The table below lists the lattice parameter a, density and Fermi velocity of 10 crystals of the CsCl type, all calculated with r2SCAN in VASP 6.6.1.

```
crystal,a (Å),density (g/cm³),mean Fermi velocity (×10⁵ m/s)
HgTe,3.7923,9.992,7.558
MgZn,3.2577,4.308,13.230
PdPt,3.1238,16.424,5.375
ThSb,3.8650,10.175,4.304
MgTl,3.6323,7.924,14.518
AgRu,3.1287,11.329,3.623
CuIr,2.9533,16.487,3.184
PtSn,3.3405,13.979,7.510
AuPd,3.1967,15.422,4.605
GaBi,3.6956,9.169,12.321
```

The densities and Fermi velocities broadly run against each other: where the density is higher, the Fermi velocity is mostly lower. The trend does not hold for PdPt and AgRu. Although the density of PdPt is higher (16.424 g/cm³ compared with 11.329 g/cm³), its Fermi velocity of 5.375 ×10⁵ m/s is higher than the 3.623 ×10⁵ m/s of AgRu. Likewise, PtSn has a higher density than ThSb (13.979 g/cm³ and 10.175 g/cm³, respectively), but a higher Fermi velocity (7.510 ×10⁵ m/s and 4.304 ×10⁵ m/s). The highest density in the table belongs to CuIr (16.487 g/cm³), and the lowest to MgZn (4.308 g/cm³).